**Table of minimum direct gaps for crystals that contain antimony**

I ran PBEsol calculations in SIESTA for 10 crystals that contain antimony, and the table gives the minimum direct gaps that came out of them. The mean atomic mass is given by the formula and does not depend on the calculations.

| crystal | minimum direct gap (eV) | mean atomic mass (u) |
|---|---|---|
| Sb2O5 (P2_1/c) | 0.27 | 46.22 |
| Al2SbAs (P-4m2) | 0.69 | 62.66 |
| Sb2Se5 (P2_1/c) | 0.88 | 91.20 |
| KBa4Sb3O (I4/mcm) | 1.08 | 107.74 |
| K4AgAuSbP (Cm) | 1.12 | 76.75 |
| HfZnSb2 (R3m) | 1.14 | 121.85 |
| ScPdSb (half-Heusler) | 1.21 | 91.05 |
| BaMg2Sb2 (P-3m1) | 1.52 | 85.89 |
| Ta2SbAsO8 (P1) | 2.53 | 57.21 |
| SrSb2O6 (P-31m) | 2.84 | 47.46 |

The minimum direct gap ranges from 0.27 eV for Sb2O5 to 2.84 eV for SrSb2O6. If I sort the crystals by minimum direct gap, the mean atomic masses show no clear pattern along the list. I find almost the same minimum direct gap for K4AgAuSbP and HfZnSb2, 1.12 eV against 1.14 eV, while the mean atomic mass differs clearly: 76.75 u against 121.85 u.